# On the density and volume per atom of crystals of three elements

The table below collects the density and volume per atom of 11 crystals of three elements, all of them calculated with PBE in SIESTA.

| crystal | structure | density (g/cm³) | volume per atom (Å³) |
|---|---|---|---|
| NiIrAs | P4/nmm | 13.062 | 13.81 |
| ZrTaCu2 | P4mm | 10.243 | 16.18 |
| WSnC2 | P3m1 | 9.145 | 14.82 |
| Zn4Ag3Pd | R-3m | 9.053 | 15.86 |
| LaMoSb3 | Pbcm | 7.489 | 26.61 |
| In5AsN4 | Imm2 | 6.335 | 18.48 |
| NaInO | P4/mmm | 4.806 | 17.71 |
| Al3NiCu | P3m1 | 4.692 | 14.38 |
| Al4Sb3As | Cm | 3.955 | 28.77 |
| AgS3N | R3c | 3.909 | 18.52 |
| PSe2F | Amm2 | 3.060 | 28.21 |

The density broadly moves against the volume per atom, so that crystals whose volume per atom is larger tend to have a density that is lower. Compare ZrTaCu2 and Al3NiCu. Although the volume per atom of ZrTaCu2 is larger (16.18 Å³ against 14.38 Å³), its density (10.243 g/cm³) is higher than the 4.692 g/cm³ of Al3NiCu. Although ZrTaCu2 has the larger volume per atom, it is the denser of the two, because its atoms are heavier on average: the mean atomic mass is 99.8 u for ZrTaCu2 against 40.6 u for Al3NiCu. Since density is the mean atomic mass divided by the volume per atom, this difference in mass accounts for the result entirely. Among these crystals the volume per atom is largest for Al4Sb3As, at 28.77 Å³, and smallest for NiIrAs, at 13.81 Å³.